## Crystals that contain lithium: minimum direct gap, static permittivity and minimum optical phonon frequency

We calculated minimum direct gap, static permittivity and minimum optical phonon frequency for 8 crystals that contain lithium. The runs used PBE in Quantum ESPRESSO 7.5. Results are in the table.

```
crystal       structure  minimum direct gap (eV)  static relative permittivity  min. optical phonon at Γ (cm⁻¹)
Li2CO3             C2/c                    5.241                          5.49                             98.7
CsLiH4SO5            Cm                    4.949                          6.69                             39.5
NaLiSe     half-Heusler                    2.505                          8.69                            186.8
LiAgF2             P3m1                    1.824                          9.19                             46.1
Li5CuSO2         P4/mmm                    2.387                          9.59                            145.7
LiNbO2         P6_3/mmc                    1.635                         15.80                             65.9
Li3As             Fm-3m                    2.311                         22.36                            179.7
Li3Sb             Fm-3m                    2.311                         23.08                            166.4
```

The minimum direct gap ranges from 1.635 eV for LiNbO2 to 5.241 eV for Li2CO3. Crystals with a higher static permittivity mostly have a smaller minimum direct gap. Li3Sb and LiNbO2 do not fit. With 23.08 against 15.80, Li3Sb has the higher static permittivity. Its minimum direct gap, 2.311 eV, is nonetheless larger than that of LiNbO2, 1.635 eV. For crystals that contain oxygen (4 of them), the average minimum direct gap is 3.553 eV. For the others it is 2.238 eV.